# Crystals that contain scandium: volume per atom and elastic constant C12

Listed here are 11 crystals that contain scandium with their volume per atom and elastic constant C12. The values come from calculations with PET-OMAD-S, run in UPET.

```
crystal                volume per atom (Å³)  C12 (GPa)
ScAlGa2N4 (P3m1)                     11.831     123.43
ScAuGe (half-Heusler)                19.835      94.16
ScAl2Ga4AsN8 (I-4m2)                 11.916     417.69
ScAlBN3 (P3m1)                       10.126     471.94
ScNbCS (R3m)                         13.868      79.27
Sr2ScAsO6 (P4/mmm)                   12.292      81.23
ScInN2 (R3m)                         14.819     106.02
YSc3P4 (R-3m)                        19.047      42.97
Sc4In3N7 (R-3m)                      11.745     105.41
YSc3Sb4 (R-3m)                       25.450      35.95
ScNbTe2 (P-3m1)                      22.280      48.91
```

The volume per atom and the elastic constant C12 mostly move in opposite directions in this table. Compared with ScNbCS, ScAuGe has a larger volume per atom, 19.835 Å³ against 13.868 Å³. Even so, its elastic constant C12 of 94.16 GPa is higher than that of ScNbCS, 79.27 GPa. ScAlBN3 shows the highest elastic constant C12 in the table (471.94 GPa), while YSc3Sb4 shows the lowest (35.95 GPa). Split by whether they contain aluminium, the crystals give mean elastic constants C12 of 337.69 GPa for the 3 that do and 74.24 GPa for the others. ScAl2Ga4AsN8 and Sc4In3N7 have nearly the same volume per atom, 11.916 Å³ and 11.745 Å³, but clearly different elastic constants C12, 417.69 GPa and 105.41 GPa.